**Volume per atom and formation energy of crystals that contain tellurium**

Below are 9 crystals that contain tellurium with their volume per atom and formation energy. All values were calculated with PBE+D3(BJ) using VASP.

```
crystal             volume per atom (Å³)  formation energy (eV/atom)
Pt4TeSe4S3 (Cm)                    20.38                       −0.27
Ta2PdTe2S4 (Cm)                    20.92                       −0.73
NiTe2 (CdI2 type)                  21.74                       −0.27
ZrPt3Te3Se5 (P3m1)                 22.76                       −0.60
Hf3TeSe5 (R3)                      25.18                       −1.24
Bi2Te2Se (C2/m)                    30.73                       −0.21
InSbTe3 (R3m)                      30.85                       −0.19
BiTe (R-3m)                        32.00                       −0.10
CdTe (P3m1)                        39.00                       −0.04
```

Values of volume per atom range from 20.38 Å³ for Pt4TeSe4S3 to 39.00 Å³ for CdTe. The volume per atom and the formation energy broadly move together: crystals with a larger volume per atom generally have a higher formation energy. Compare Hf3TeSe5 with Pt4TeSe4S3: the volume per atom is 25.18 Å³ against 20.38 Å³, so larger for Hf3TeSe5, while the formation energy of Hf3TeSe5 is lower, −1.24 eV/atom against −0.27 eV/atom.